Density, formation energy and lattice parameter a of crystals with the zinc-blende structure that contain nitrogen

For this exercise I calculated the density, formation energy and lattice parameter a of 9 crystals with the zinc-blende structure that contain nitrogen with PBEsol, running GPAW, and collected the results in the table below. The mean atomic mass column is taken from the formula, not from the calculations.

| crystal | density (g/cm³) | formation energy (eV/atom) | mean atomic mass (u) | a (Å) |
|---|---|---|---|---|
| BN | 3.52 | -1.356 | 12 | 3.6045 |
| AlN | 3.22 | -1.425 | 20 | 4.3877 |
| ScN | 3.45 | -1.698 | 29 | 4.8404 |
| TiN | 4.34 | -1.526 | 31 | 4.5570 |
| GaN | 5.87 | -0.524 | 42 | 4.5583 |
| NbN | 6.79 | -0.864 | 53 | 4.7108 |
| MoN | 7.51 | -0.196 | 55 | 4.5979 |
| InN | 6.93 | -0.001 | 64 | 4.9797 |
| TaN | 12.33 | -0.779 | 97 | 4.7179 |

I see a tendency for mean atomic mass and lattice parameter a to go up together, with some exceptions. There are exceptions, such as MoN and ScN: MoN has the higher mean atomic mass (55 u against 29 u), yet its lattice parameter a is smaller (4.5979 Å against 4.8404 Å). No crystal in the table has a lattice parameter a above that of InN (4.9797 Å) or below that of BN (3.6045 Å).